# Results for crystals of three elements: Young's modulus, elastic constant C11, elastic constant C12 and longitudinal speed of sound

This table collects our PET-MAD-S 1.6 results for the Young's modulus, elastic constant C11, elastic constant C12 and longitudinal speed of sound of 16 crystals of three elements. We run all calculations in UPET.

| crystal | Young's modulus (GPa) | C11 (GPa) | C12 (GPa) | longitudinal speed of sound (km/s) |
|---|---|---|---|---|
| TaRuGe (P-6m2) | 138.4 | 332.01 | 249 | 4.518 |
| GaBN2 (P3m1) | 335.1 | 403.60 | 176 | 9.058 |
| TiNbB2 (P4/mmm) | 313.9 | 355.18 | 134 | 8.031 |
| Ti2RuMo (P4/mmm) | 175.1 | 298.78 | 110 | 5.652 |
| Cu2AgAu (I4/mmm) | 100.8 | 177.57 | 97 | 3.741 |
| TiSi2C3 (P3m1) | 289.9 | 388.69 | 95 | 10.012 |
| GaInS3 (R3c) | 40.4 | 122.95 | 80 | 4.505 |
| HfTa3C4 (Pm-3m) | 378.3 | 599.54 | 78 | 5.683 |
| CuAg2Sn (P3m1) | 47.9 | 100.91 | 73 | 3.393 |
| MgCuSe2 (P-6m2) | 40.4 | 80.54 | 67 | 4.144 |
| SrPbF4 (R-3m) | 79.1 | 115.07 | 54 | 4.323 |
| In2CS (R3m) | 82.8 | 142.17 | 52 | 4.601 |
| GaAl3As4 (P-43m) | 99.8 | 102.63 | 49 | 5.422 |
| TlCuTe2 (I-42d) | 48.2 | 59.10 | 38 | 3.173 |
| Al7Sb5As2 (R3m) | 76.8 | 98.38 | 35 | 4.832 |
| LiSrH3 (cubic perovskite) | 99.9 | 92.86 | 10 | 5.838 |

As a tendency, the table pairs a higher longitudinal speed of sound with a higher Young's modulus. Al7Sb5As2 and Cu2AgAu go against this tendency. The longitudinal speed of sound of Al7Sb5As2 is higher (4.832 km/s against 3.741 km/s), yet its Young's modulus is lower (76.8 GPa against 100.8 GPa). A close match in longitudinal speed of sound (5.652 km/s for Ti2RuMo, 5.683 km/s for HfTa3C4) does not carry over to the Young's modulus, which is 175.1 GPa for Ti2RuMo and 378.3 GPa for HfTa3C4. TiSi2C3 has the highest longitudinal speed of sound in the table, 10.012 km/s, and TlCuTe2 has the lowest longitudinal speed of sound, 3.173 km/s.